For 9 crystals of three elements, densities of states near the Fermi level were computed. The method was SCAN, and the program was VASP. The table shows the results. The structures used here come from a relaxation with LDA. That step came first. The mean atomic mass follows directly from the formula. It was not calculated.

```
crystal    structure  mean atomic mass (u)  DOS within 0.2 eV of the Fermi level (states/eV per atom)
Ta6AlAg         Pm-3                   153                                                      1.258
Hf2W2N5         C2/m                    88                                                      0.195
In2SbP          P3m1                    96                                                      0.032
Sc3Ga3In2      P-6m2                    72                                                      0.691
InFeO3      P6_3/mmc                    44                                                      0.264
K2MoCl6        Fm-3m                    43                                                      0.482
NiCu3As2       P-4m2                    67                                                      0.378
HfVN2          P-6m2                    64                                                      0.402
Zn3GeTe         Pmmm                    79                                                      0.292
```

In this table, the mean atomic mass does not follow the density of states near the Fermi level in any clear way. Ta6AlAg has the highest density of states near the Fermi level in the table, 1.258 states/eV per atom. The lowest density of states near the Fermi level belongs to In2SbP, with 0.032 states/eV per atom.